### The surface energy and mean nearest-neighbour distance of films with (110) faces as calculated

This table holds calculated surface energy and mean nearest-neighbour distance for 10 films with (110) faces. I ran the calculations in MACE 0.3.16 at the MACE-MPA-0 level.

| crystal | crystal structure | film | surface energy (J/m²) | mean nearest-neighbour distance (Å) |
|---|---|---|---|---|
| NbO(110) | Pm-3m | 6.9 Å | 2.11 | 2.0116 |
| MgO(110) | rock salt | 10.5 Å | 1.99 | 2.0704 |
| Fe2NiRu(110) | P4/mmm | 6.3 Å | 2.03 | 2.4763 |
| Al5Cu3Ru2(110) | C2/m | 15.9 Å | 1.62 | 2.4990 |
| Ni3Sn4(110) | C2/m | 3.9 Å | 0.98 | 2.5362 |
| AlRu(110) | CsCl type | 8.4 Å | 2.28 | 2.5911 |
| InAs(110) | zinc blende | 10.9 Å | 0.48 | 2.6535 |
| ThCl4(110) | I4_1/amd | 9.0 Å | 0.17 | 2.7019 |
| La3PTe2(110) | I4/mmm | 12.7 Å | 0.43 | 2.9832 |
| RbAu(110) | CsCl type | 14.8 Å | 0.17 | 3.5591 |

A mean surface energy of 1.98 J/m² is found for the 3 crystals that contain ruthenium, against 0.90 J/m² for the remaining ones. Where the surface energy is higher, the mean nearest-neighbour distance tends to be smaller. The tendency does not hold for AlRu(110) and MgO(110). The surface energy of AlRu(110) is higher (2.28 J/m² against 1.99 J/m²), but its mean nearest-neighbour distance (2.5911 Å) is larger than that of MgO(110) (2.0704 Å).